Listed are 10 crystals of space group Pm that contain bromine with their band gap and mean nearest-neighbour distance, as calculated with rev-vdW-DF2 in CP2K.

| crystal | band gap (eV) | mean nearest-neighbour distance (Å) |
|---|---|---|
| ZrPtAs2Br2 | 0.00 | 2.644 |
| SnPbI2Br2 | 1.80 | 3.136 |
| Bi4Se4IBr3 | 1.23 | 2.913 |
| Cs4Sn4BrCl11 | 2.68 | 2.920 |
| Cs4Sn4Br5Cl7 | 2.58 | 2.986 |
| CsSrBr2Cl | 4.21 | 3.103 |
| Bi4Se4I3Br | 1.28 | 2.938 |
| ZrPtSb2Br2 | 0.00 | 2.703 |
| WAsBr | 0.00 | 2.604 |
| ZrPtP2Br2 | 0.00 | 2.538 |

Crystals that contain chlorine, 3 in number, average a band gap of 3.16 eV, the others 0.62 eV. Band gap and mean nearest-neighbour distance tend to rise together, a larger band gap mostly going with a larger mean nearest-neighbour distance. Cs4Sn4BrCl11 departs from this: its band gap is larger than that of SnPbI2Br2 (2.68 eV against 1.80 eV), yet its mean nearest-neighbour distance is smaller (2.920 Å against 3.136 Å).